Table: lattice parameter a, minimum optical phonon frequency, density of states near the Fermi level and maximum zone-centre phonon frequency without LO shift for crystals of the CdI2 type

I calculated the lattice parameter a, minimum optical phonon frequency, density of states near the Fermi level and maximum zone-centre phonon frequency without LO shift of 8 crystals of the CdI2 type with vdW-DF-C09 in SIESTA. The results are in the table.

| crystal | a (Å) | min. optical phonon at Γ (cm⁻¹) | DOS within 0.2 eV of the Fermi level (states/eV per atom) | max. phonon at Γ, no LO shift (cm⁻¹) |
|---|---|---|---|---|
| TiSe2 | 3.506 | 142.4 | 0.284 | 308.00 |
| GeSe2 | 3.663 | 136.0 | 0.305 | 276.40 |
| TaS2 | 3.330 | 221.6 | 0.480 | 375.47 |
| NbS2 | 3.327 | 228.3 | 0.553 | 401.98 |
| NbTe2 | 3.676 | 113.5 | 0.673 | 258.49 |
| Cu2Ir | 2.630 | 89.8 | 0.687 | 256.12 |
| VS2 | 3.155 | 253.4 | 0.697 | 441.44 |
| Cu2Rh | 2.609 | 96.5 | 0.844 | 255.70 |

Cu2Rh has the highest density of states near the Fermi level in the table (0.844 states/eV per atom). The lowest density of states near the Fermi level belongs to TiSe2 (0.284 states/eV per atom). As a tendency, a higher density of states near the Fermi level goes with a smaller lattice parameter a. An exception is NbTe2: its density of states near the Fermi level is higher than that of TiSe2 (0.673 states/eV per atom against 0.284 states/eV per atom), yet its lattice parameter a is larger (3.676 Å against 3.506 Å). Down one group, with the rest of the formula fixed, the density of states near the Fermi level falls at each step: VS2 0.697 states/eV per atom, NbS2 0.553 states/eV per atom, TaS2 0.480 states/eV per atom.